### Gap between filled and empty levels, distance to the site's neighbours and change in volume per atom of point defects in crystals that contain gallium from calculation

Below are 6 point defects in crystals that contain gallium. For each one, VASP 6.6.1 calculations at the HSE06 level give the gap between filled and empty levels, distance to the site's neighbours and change in volume per atom shown.

| crystal | crystal structure | defect | gap between filled and empty levels (eV) | mean distance to neighbours (Å) | change in volume (%) |
|---|---|---|---|---|---|
| Ga2CuAgTe2Se2 | C2 | 25% Zn | 0.000 | 2.56 | −0.48 |
| Ga2Te5 | I4/m | 12.5% Zn | 0.000 | 2.68 | −1.62 |
| GaN | rock salt | 6.25% Co | 2.091 | 2.05 | −1.12 |
| AgGaS2 | I-42d | 25% In | 2.066 | 2.46 | 3.47 |
| YGaO3 | P6_3cm | Al-doped, cell of 30 atoms | 4.861 | 1.90 | −0.89 |
| GaCuTe2 | I-42d | Cd-doped, cell of 40 atoms | 0.000 | 2.81 | 2.55 |

Sort the table by distance to the site's neighbours, and the gap between filled and empty levels mostly decreases along it. If you average the distance to the site's neighbours over the 3 crystals that contain tellurium, you get 2.68 Å. For the remaining crystals you get 2.14 Å. The distance to the site's neighbours is largest for Cd-doped GaCuTe2, at 2.81 Å, and smallest for Al-doped YGaO3, at 1.90 Å.